Table of mean nearest-neighbour distance and band gap for crystals that contain barium

Below are the mean nearest-neighbour distance and band gap of 9 crystals that contain barium. Each value was computed with PBE in GPAW.

| crystal | structure | mean nearest-neighbour distance (Å) | band gap (eV) |
|---|---|---|---|
| BaNi2As2 | C2/m | 2.5659 | 0.000 |
| BaBC7 | Amm2 | 1.6242 | 0.000 |
| BaMo2As2 | I4/mmm | 2.7571 | 0.000 |
| Ba2HfMnO6 | P4/mmm | 2.1638 | 0.000 |
| Ba2NbBiO6 | P4/mmm | 2.2653 | 0.000 |
| Ba2HfPbO6 | Fm-3m | 2.2836 | 2.059 |
| BaC2 | C2/c | 1.8326 | 2.147 |
| Ba3CaNb2O9 | P-3m1 | 2.1864 | 2.834 |
| Ba2ZrO4 | I4/mmm | 2.2734 | 3.120 |

Here the band gap and the mean nearest-neighbour distance do not vary together in any recognizable way. Of the crystals listed, BaMo2As2 has the largest mean nearest-neighbour distance, 2.7571 Å, and BaBC7 has the smallest, 1.6242 Å.